Films that contain aluminium: ionisation energy, electron affinity and band gap

This table records the ionisation energy, electron affinity and band gap obtained for 8 films that contain aluminium. All values were calculated with PBE+D3 in SIESTA. All structures used here had been relaxed beforehand with PBE.

```
crystal             crystal structure    film  ionisation energy (eV)  electron affinity (eV)  band gap (eV)
Al2O3(10-11)                     R-3c   6.0 Å                    8.21                   3.451            4.8
CaLaAlO4(100)                    I4mm   5.6 Å                    3.83                   1.447            2.4
AlInO3(010)                        Cc  12.3 Å                    6.45                   4.421            2.0
AlGa3Sb2As2(11-20)               P3m1   4.2 Å                    5.16                   3.523            1.6
AlCuNCl(11-20)                   P3m1   9.7 Å                    5.05                   3.607            1.4
GaAlP2(010)                    Pmc2_1  20.2 Å                    5.33                   3.955            1.4
AlInCdO4(11-20)                   R3m   8.4 Å                    5.75                   4.655            1.1
Al2In3SbAs4(11-20)                R3m   6.5 Å                    4.90                   4.465            0.4
```

A larger electron affinity generally went together with a smaller band gap. AlInO3(010) and AlCuNCl(11-20) did not follow this tendency. AlInO3(010) had the larger electron affinity of the two (4.421 eV against 3.607 eV), but its band gap of 2.0 eV was larger than the 1.4 eV of AlCuNCl(11-20). Of the entries, 4 contain oxygen. Their mean band gap was 2.6 eV, compared with 1.2 eV for the others.